Crystals of three elements compared by maximum atomic spin moment and degree of spin polarisation near the Fermi level

Here we collect calculated maximum atomic spin moment and degree of spin polarisation near the Fermi level for 7 crystals of three elements. The calculations used vdW-DF2 and were run in SIESTA. Structural relaxation was done beforehand with PBE+D3(BJ).

```
crystal  structure  max. spin moment of an atom (μB)  degree of spin polarisation (%)
RuWO4        P-6m2                               0.3                               19
TiPtTe4       P2/m                               0.2                               28
VPtTe4        C2/m                               1.7                               48
VPtSe4        C2/m                               1.4                               62
CoNiO4        R-3m                               0.7                               62
VPtS4         C2/m                               1.2                               74
FeNiO4        R-3m                               1.8                              100
```

The degree of spin polarisation near the Fermi level ranges from 19 % for RuWO4 to 100 % for FeNiO4. Crystals with a larger maximum atomic spin moment mostly have a higher degree of spin polarisation near the Fermi level as well, though this is a tendency and not a strict rule. Compare VPtTe4 with VPtS4. Although VPtTe4 has the larger maximum atomic spin moment (1.7 μB versus 1.2 μB), its degree of spin polarisation near the Fermi level of 48 % is lower than the 74 % of VPtS4. For VPtS4 74 %, VPtSe4 62 %, VPtTe4 48 %, where one element moves down its group and the rest is unchanged, the degree of spin polarisation near the Fermi level decreases with each step.